Here we look at 20 crystals that contain iron. Their mean nearest-neighbour distance and density were calculated with PET-OMat-S in UPET and are given in the table. The mean atomic mass in the table is not a result of the calculations. It follows directly from the formula.

```
crystal,mean nearest-neighbour distance (Å),density (g/cm³),mean atomic mass (u)
MgFe2B2 (I4/mmm),2.10,5.244,31.5
FeCoNiPt (P4/mmm),2.51,12.348,92.1
Fe2CoPd (Cmcm),2.48,9.011,69.3
V7Fe6 (R-3m),2.38,7.267,53.2
NaFeO2 (R-3m),2.16,4.192,27.7
FeSiGe (Ima2),2.46,6.438,52.2
Fe2TeS6 (P4_2/mnm),2.31,4.198,48.0
Fe2Ni2CuPt3 (Pmmm),2.63,13.764,109.7
FeNi (P3m1),2.50,8.468,57.3
FeNi (P4mm),2.48,8.485,57.3
Fe9Pt2Ge (Cmmm),2.59,10.516,80.4
FeCo3Ni3Pd5 (P31m),2.58,10.003,78.4
Fe2Pd9Pt (P4/mmm),2.72,11.755,105.4
FeNi2SbO6 (R3),2.00,5.955,39.1
Fe9CoPt2 (P4/mmm),2.52,10.455,79.3
FeIrP (Amm2),2.25,12.043,93.0
MnFe2Ni2Pd3 (Amm2),2.57,9.350,75.4
Al3Fe2Ni3 (Amm2),2.45,6.468,46.1
FeCoB2 (Pmma),1.96,7.202,34.1
LaFeAsO (P4/nmm),2.32,7.014,71.4
```

The mean nearest-neighbour distance spans from 1.96 Å for FeCoB2 to 2.72 Å for Fe2Pd9Pt. On the whole, the mean nearest-neighbour distance goes up with the mean atomic mass: where the mean atomic mass is higher, the mean nearest-neighbour distance tends to be larger too. FeIrP and FeNi (P3m1) go against this. Although FeIrP has the higher mean atomic mass of the two, 93.0 u against 57.3 u, its mean nearest-neighbour distance is smaller, 2.25 Å against 2.50 Å. A calculation of this type does not establish that a crystal can be made, and some of the crystals considered here exist only on paper.